# Lattice parameter b, density of states near the Fermi level, volume per atom and lattice parameter c of crystals of space group Cmmm that contain carbon

All entries are calculated values: the lattice parameter b, density of states near the Fermi level, volume per atom and lattice parameter c of 7 crystals of space group Cmmm that contain carbon, computed with HSE06 using the unnamed plane-wave code.

| crystal | b (Å) | DOS within 0.2 eV of the Fermi level (states/eV per atom) | volume per atom (Å³) | c (Å) |
|---|---|---|---|---|
| ZrHf3C4 | 9.309 | 0.10 | 12.60 | 3.29 |
| Zr3TaC4 | 9.231 | 0.16 | 12.34 | 3.27 |
| Zr4CN3 | 9.178 | 0.24 | 12.13 | 3.25 |
| ZrNb3C4 | 9.005 | 0.28 | 11.44 | 3.19 |
| ZrTa3C4 | 8.992 | 0.24 | 11.40 | 3.18 |
| ZrTi3C4 | 8.819 | 0.09 | 10.74 | 3.12 |
| Ti4C3O | 8.570 | 0.23 | 9.86 | 3.02 |

With 3.29 Å, ZrHf3C4 has the largest lattice parameter c of all entries, whereas the lattice parameter c of Ti4C3O, 3.02 Å, is the smallest. Here the lattice parameter b follows the lattice parameter c strictly: ordered by one, the crystals are also ordered by the other.